The table below collects the volume per atom and density of 14 elemental crystals, all of them calculated with PBEsol in VASP.

```
crystal	structure	volume per atom (Å³)	density (g/cm³)
Sn	R-3m	26.57	7.42
Mg	P6_3/mmc	22.55	1.79
Ir	diamond	20.83	15.32
Ru	P-3m1	13.35	12.58
P	hcp	14.32	3.59
Na	diamond	52.34	0.73
Ge	R3	20.89	5.78
Os	hcp	13.91	22.71
Re	P6_3/mmc	14.55	21.25
Na	Fmmm	36.26	1.05
Ga	I4/mmm	17.69	6.54
Cs	R-3m	107.34	2.06
Y	Pm	31.13	4.74
Ag	P6/mmm	16.98	10.55
```

- Among these crystals the volume per atom is largest for Cs, at 107.34 Å³, and smallest for Ru, at 13.35 Å³.
- Comparing the volume per atom with the density, one finds that a larger volume per atom goes with a lower density in most of the table.
- The tendency does not hold everywhere. Compared with P, Sn has the larger volume per atom (26.57 Å³ against 14.32 Å³) but a density that is higher, 7.42 g/cm³ against 3.59 g/cm³.
- The comparison between Sn and P shows that a larger volume per atom does not by itself mean a lower density. The atoms of Sn have a mean mass of 118.7 u, those of P only 31.0 u, and since density is mean atomic mass divided by volume per atom, this heavier mass makes Sn the denser of the two.
- P, with a volume per atom of 14.32 Å³, and Re, with 14.55 Å³, are hardly to be told apart by this measure, but their densities, 3.59 g/cm³ and 21.25 g/cm³, are clearly different.